# Computed maximum gap near the Fermi level and maximum atomic spin moment: point defects in crystals that contain calcium

r2SCAN calculations in VASP 6.6.1 give the maximum gap near the Fermi level and maximum atomic spin moment shown below for 12 point defects in crystals that contain calcium. All crystal structures had been relaxed with PBE before these calculations.

| crystal | crystal structure | defect | max. gap near the Fermi level (eV) | max. spin moment of an atom (μB) |
|---|---|---|---|---|
| CaH2O2 | – | Ca vacancy, sheet, cell of 34 atoms | 4.485 | 0.26 |
| Ca3PbF8 | Pm-3m | F vacancy, cell of 23 atoms | 3.607 | 0.41 |
| CaPtO3 | Cmcm | Ca-on-Pt antisite, cell of 30 atoms | 1.106 | 0.29 |
| CaMgC4 | Cm | C vacancy (site 4 of 4), cell of 23 atoms | 0.930 | 0.76 |
| Ba2CaMoO6 | I4/m | Mo vacancy, cell of 39 atoms | 1.115 | 0.83 |
| CaPtB2O6 | R-3 | Sb-doped, cell of 40 atoms | 2.272 | 0.20 |
| Sr2CaO3 | P-3m1 | N-doped, −2.4% biaxial strain in the (0001) plane, cell of 24 atoms | 2.566 | 0.57 |
| Ca2WMoO8 | I-4 | Y-doped, cell of 24 atoms | 3.565 | 0.37 |
| CaCu2O2 | I4_1/amd | 12.5% N | 1.342 | 0.18 |
| Rb2CaSnCl6 | R3 | Rb vacancy (site 1 of 2), cell of 29 atoms | 3.249 | 0.32 |
| CaPdBr6 | R-3 | Ag-doped, cell of 32 atoms | 0.509 | 0.25 |
| CaCuF4 | I4/mcm | Ca-on-Cu antisite, cell of 24 atoms | 2.933 | 0.76 |

Across these crystals, the maximum atomic spin moment says little about the maximum gap near the Fermi level. The largest maximum gap near the Fermi level belongs to the Ca vacancy in CaH2O2 (4.485 eV), the smallest to Ag-doped CaPdBr6 (0.509 eV).